### Maximum atomic spin moment and formation energy for crystals of space group I-42m

Set: 7 crystals of space group I-42m. Quantities: maximum atomic spin moment and formation energy. Source: PBEsol calculations in VASP 6.6.1. The column of mean atomic mass needs no calculation. The formula fixes it.

| crystal | max. spin moment of an atom (μB) | formation energy (eV/atom) | mean atomic mass (u) |
|---|---|---|---|
| LaTiAl2O6 | 0.8 | -3.062 | 34 |
| MnCu2SnSe4 | 4.0 | -0.274 | 77 |
| Li2CoSnS4 | 2.1 | -0.699 | 40 |
| Ce4Fe2IrRuSi4 | 0.5 | -0.702 | 90 |
| MnCu2SnS4 | 4.0 | -0.411 | 54 |
| MnCu2SnTe4 | 3.9 | -0.067 | 101 |
| ScV2AgO6 | 1.0 | -2.243 | 35 |

In most cases, where the maximum atomic spin moment is larger, the formation energy is higher. MnCu2SnS4 goes against this. Its maximum atomic spin moment is larger than that of MnCu2SnTe4 (4.0 μB against 3.9 μB). Yet its formation energy is lower (-0.411 eV/atom against -0.067 eV/atom). Among the 3 crystals that contain copper, the mean maximum atomic spin moment is 4.0 μB. Among the others it is 1.1 μB.